## Distance to the site's neighbours and change in volume per atom of indium-doped crystals

Listed below are 10 indium-doped crystals together with their distance to the site's neighbours and change in volume per atom. The values come from PBEsol calculations performed in GPAW 26.7.0.

\begin{tabular}{lrrrr}
\hline
crystal & crystal structure & defect & mean distance to neighbours (Å) & change in volume (\%) \\
\hline
Sn4Pb2Te3Se3 & P2/m & In-doped, cell of 24 atoms & 3.0402 & -0.53 \\
Pb4Se3S & Pm-3m & In-doped, cell of 32 atoms & 2.9444 & -0.89 \\
CuAu2 & P-3m1 & In-doped, cell of 27 atoms & 2.8407 & 0.71 \\
Zn5SeS4 & R3m & In-doped, cell of 40 atoms & 2.6013 & 2.16 \\
Si2Sn & I-4m2 & In-doped, cell of 30 atoms & 2.5488 & -0.09 \\
Si7Ge & Pm & In-doped, cell of 32 atoms & 2.5323 & 1.32 \\
Si3Ge & P-4m2 & In-doped, cell of 32 atoms & 2.5232 & 1.31 \\
SiGe2C & P-4m2 & In-doped, cell of 32 atoms & 2.4976 & 1.40 \\
ZnGeO3 & R-3 & In-doped, cell of 40 atoms & 2.1319 & 2.00 \\
CaMgFeH6 & F-43m & In-doped, cell of 36 atoms & 1.9180 & 6.18 \\
\hline
\end{tabular}

The changes in volume per atom and distances to the site's neighbours broadly run against each other: where the change in volume per atom is larger, the distance to the site's neighbours is mostly smaller. In-doped Zn5SeS4 and In-doped Si3Ge run counter to this tendency. In-doped Zn5SeS4 has the larger change in volume per atom of the two, 2.16 % against 1.31 %, but a larger distance to the site's neighbours, 2.6013 Å against 2.5232 Å. Splitting the table by whether the crystals contain selenium gives mean distances to the site's neighbours of 2.8620 Å for those 3 and 2.4275 Å for the rest.